**Crystals that contain chlorine compared by minimum direct gap and effective electron mass**

This entry covers 6 crystals that contain chlorine. Their minimum direct gap and effective electron mass come from r2SCAN+D3(BJ) calculations run in GPAW. The structures used here come from an earlier relaxation with PBE.

```
crystal    structure  minimum direct gap (eV)  electron mass (mₑ)
Na2HCl          R-3m                      4.6                 0.5
ZnSiCl6          R-3                      2.7                 0.6
ZnSnCl6          R-3                      2.2                 0.6
ZnGeCl6          R-3                      1.7                 0.6
ZnPbCl6          R-3                      1.0                 0.6
Cs2SnI5Cl       I4mm                      0.7                 0.3
```

No clear link between the minimum direct gap and the effective electron mass shows up in these results. In the series ZnSiCl6 2.7 eV, ZnGeCl6 1.7 eV, ZnSnCl6 2.2 eV, ZnPbCl6 1.0 eV, only one element changes, moving down its group, but the minimum direct gap follows no single direction. Of all the crystals listed, Na2HCl comes out with the largest minimum direct gap (4.6 eV), while Cs2SnI5Cl has the smallest (0.7 eV).